# Computed minimum direct gaps of crystals that contain phosphorus

Quantum ESPRESSO was used to compute the minimum direct gaps of 14 crystals that contain phosphorus with HSE06. The table collects the results. The atom positions and cell shapes come from an earlier relaxation with PBEsol. The mean atomic mass is bookkeeping. It follows from the formula of each crystal.

| crystal | structure | minimum direct gap (eV) | mean atomic mass (u) |
|---|---|---|---|
| Li3PO4 | Pmn2_1 | 7.959 | 14.5 |
| ScPO4 | I4_1/amd | 7.065 | 23.3 |
| KPCO | R3m | 4.549 | 24.5 |
| BP | zinc blende | 4.372 | 20.9 |
| LiZnPS4 | I-4 | 4.236 | 33.1 |
| AlP | zinc blende | 4.163 | 29.0 |
| Ta2NbPO10 | Cm | 3.947 | 46.1 |
| BP | wurtzite | 3.657 | 20.9 |
| LiZnP | half-Heusler | 2.604 | 34.4 |
| AlBP2 | R3m | 2.355 | 24.9 |
| Sr2PH | P3m1 | 2.236 | 51.8 |
| CaCd2P2 | P-3m1 | 1.658 | 65.4 |
| ZrPCl | P-4m2 | 1.596 | 52.5 |
| Al2PN | R3m | 0.168 | 24.7 |

There is a clear trend. A higher mean atomic mass tends to come with a smaller minimum direct gap. A few crystals may break it. Ta2NbPO10 and Al2PN go against the trend. The mean atomic mass is 46.1 u for Ta2NbPO10 and 24.7 u for Al2PN. But the minimum direct gap is 3.947 eV for Ta2NbPO10 and 0.168 eV for Al2PN, so it is larger for Ta2NbPO10. LiZnPS4 and BP (wurtzite) also go against the trend. LiZnPS4 has the higher mean atomic mass, 33.1 u against 20.9 u. Yet its minimum direct gap is larger, at 4.236 eV against 3.657 eV.